For 21 crystals that contain indium, we calculated density and mean nearest-neighbour distance with MACE-MPA-0 in MACE. The results are in the table. The mean atomic mass is not a calculated result. It follows from the formula.

```
crystal             density (g/cm³)  mean nearest-neighbour distance (Å)  mean atomic mass (u)
NaInH2O2 (C2)                   3.6                               1.5038                    29
Sc2Al4GaInO12 (P1)              4.2                               1.8388                    29
Ti3InO6 (R3)                    5.2                               1.9987                    35
Al2GaInN4 (I-42m)               5.1                               1.9557                    37
Sc3InN4 (P-6m2)                 4.6                               2.1620                    38
Y2Sc2InN5 (I4mm)                5.7                               2.2928                    45
Y2AlInN4 (P3m1)                 4.9                               2.1169                    47
GaIn3N4 (P-4m2)                 6.5                               2.1152                    59
In2FeS4 (spinel)                4.5                               2.4162                    59
Al3GaInAs5 (R3m)                4.3                               2.4944                    64
In2PN (R3m)                     5.5                               2.2831                    69
GaIn4As2N3 (R3m)                6.0                               2.2640                    72
AlGa4InAs6 (Cm)                 4.9                               2.4950                    73
In2BAs3 (P3m1)                  5.2                               2.4012                    78
Y3InN (Pm-3m)                   5.8                               2.6187                    79
InAuO2 (P6_3/mmc)               9.2                               2.1111                    86
In4SbAs2P (Pmm2)                5.2                               2.6526                    95
In2CdTe2Se2 (C2)                5.3                               2.7120                   108
In4Ag3Sn (Pm)                   7.9                               2.9339                   113
GaIn5Sb6 (C2/m)                 6.8                               2.9750                   115
Hf2InN (P6_3/mmc)              12.0                               2.4534                   121
```

- In mean nearest-neighbour distance, NaInH2O2 sits at the bottom with 1.5038 Å. GaIn5Sb6 sits at the top with 2.9750 Å.
- Crystals with a higher mean atomic mass mostly have a larger mean nearest-neighbour distance as well.
- The trend fails for InAuO2 and In2FeS4. InAuO2 has the higher mean atomic mass of the two, 86 u against 59 u. Still, its mean nearest-neighbour distance is smaller, at 2.1111 Å against 2.4162 Å.